The 6 crystals that contain mercury below are listed with their elastic constant C44, density and elastic constant C12, computed by r2SCAN+D3(BJ) in the unnamed plane-wave code.

```json
[
  {"crystal": "Zn2Hg2TeSe2S", "structure": "R3m", "C44 (GPa)": 16.61, "density (g/cm³)": 6.7, "C12 (GPa)": 41.5},
  {"crystal": "ZnHgTeSe", "structure": "R3m", "C44 (GPa)": 15.71, "density (g/cm³)": 6.9, "C12 (GPa)": 38.6},
  {"crystal": "HgS", "structure": "P3_221", "C44 (GPa)": 18.68, "density (g/cm³)": 8.0, "C12 (GPa)": 9.6},
  {"crystal": "Mg4Hg2Te3Se3", "structure": "P3m1", "C44 (GPa)": 11.58, "density (g/cm³)": 5.1, "C12 (GPa)": 38.9},
  {"crystal": "ZnHgSeS", "structure": "R3m", "C44 (GPa)": 18.22, "density (g/cm³)": 6.6, "C12 (GPa)": 43.9},
  {"crystal": "HgI2", "structure": "P4_2/nmc", "C44 (GPa)": 6.25, "density (g/cm³)": 6.2, "C12 (GPa)": 4.5}
]
```

The table shows a broad positive relation between density and elastic constant C44: a higher density usually accompanies a higher elastic constant C44. A deviation: ZnHgTeSe has density 6.9 g/cm³ and elastic constant C44 15.71 GPa, while ZnHgSeS has density 6.6 g/cm³ and elastic constant C44 18.22 GPa. Although the density of ZnHgTeSe is higher, its elastic constant C44 is lower. The 3 crystals that contain sulfur have a mean density of 7.1 g/cm³, the remaining ones 6.1 g/cm³. No crystal in the table exceeds HgS in density (8.0 g/cm³), and none falls below Mg4Hg2Te3Se3 (5.1 g/cm³).